Results on formation energy and mean nearest-neighbour distance for crystals that contain calcium

For 12 crystals that contain calcium, formation energy and mean nearest-neighbour distance were calculated with GPAW at the PBE level, and the results are collected below. Only the mean atomic mass does not come from the calculations, since it follows directly from the formula.

| crystal | mean atomic mass (u) | formation energy (eV/atom) | mean nearest-neighbour distance (Å) |
|---|---|---|---|
| SrCaZr2O6 (I-42m) | 41 | -3.273 | 2.1863 |
| SrCaCu2Bi4 (P4mm) | 136 | -0.371 | 3.0316 |
| CaMg4Sc (P-6m2) | 30 | -0.027 | 3.1255 |
| CaMgZn2O4 (P-42m) | 32 | -2.012 | 2.0365 |
| CaZn3O4 (Amm2) | 38 | -1.711 | 2.0072 |
| Ca2Hg2SbAs (P4mm) | 113 | -0.549 | 2.8533 |
| Ca3Br4F2 (I4/mmm) | 53 | -2.590 | 2.5230 |
| CaPd2Ge2 (I4/mmm) | 80 | -0.701 | 2.6845 |
| CaLiAlAs2 (Pmmm) | 45 | -0.262 | 2.6816 |
| CaSi2 (R-3m) | 32 | -0.380 | 2.6490 |
| SrCa2MgPb2 (Pmn2_1) | 101 | -0.429 | 3.1053 |
| SrCaH4 (Pmn2_1) | 22 | -0.534 | 2.3586 |

At 3.1255 Å, the mean nearest-neighbour distance of CaMg4Sc is the largest in the set, while CaZn3O4 comes lowest with 2.0072 Å. With some exceptions, the crystals whose formation energy is higher also show a larger mean nearest-neighbour distance. The trend does not hold for CaLiAlAs2 and SrCa2MgPb2. Although CaLiAlAs2 has the higher formation energy (-0.262 eV/atom against -0.429 eV/atom), its mean nearest-neighbour distance is smaller: 2.6816 Å against 3.1053 Å.

Calculations of this kind do not show whether all of these crystals can be made, and some exist only on paper.